**Ionisation energy, band gap, surface energy and electron affinity of films that contain gallium**

The table below gives the ionisation energy, band gap, surface energy and electron affinity of 8 films that contain gallium, calculated with LDA in the unnamed plane-wave code.

\begin{tabular}{lrrrrrr}
\hline
crystal & crystal structure & film & ionisation energy (eV) & band gap (eV) & surface energy (J/m²) & electron affinity (eV) \\
\hline
Ga2BiAs(11-20) & R3m & 8.4 Å & 4.605 & 0.506 & 0.5 & 4.099 \\
GaInSbAs(11-20) & R3m & 8.5 Å & 4.926 & 0.736 & 0.5 & 4.191 \\
Ga2AsP(11-20) & R3m & 7.8 Å & 5.306 & 0.954 & 0.9 & 4.352 \\
Ga3AsP2(11-20) & P3m1 & 7.7 Å & 5.368 & 0.976 & 0.9 & 4.392 \\
GaCuO2(10-10) & P6\_3/mmc & 12.7 Å & 5.342 & 0.864 & 1.0 & 4.478 \\
Al2GaInN4(100) & I-4 & 11.3 Å & 4.965 & 0.291 & 2.8 & 4.675 \\
Ga5AsP2N2(11-20) & R3m & 5.4 Å & 5.393 & 0.684 & 0.8 & 4.709 \\
GaAlP2(11-20) & P3m1 & 5.7 Å & 5.890 & 1.076 & 1.0 & 4.814 \\
\hline
\end{tabular}

In terms of electron affinity, GaAlP2(11-20) (4.814 eV) and Ga2BiAs(11-20) (4.099 eV) mark the two ends of the range. As a rule, though not without exceptions, the crystals with a higher ionisation energy are also those with a larger electron affinity. Ga3AsP2(11-20) and Al2GaInN4(100) illustrate an exception: the ionisation energy of Ga3AsP2(11-20) (5.368 eV) is higher than that of Al2GaInN4(100) (4.965 eV), but the electron affinity of Ga3AsP2(11-20) (4.392 eV) is smaller than that of Al2GaInN4(100) (4.675 eV).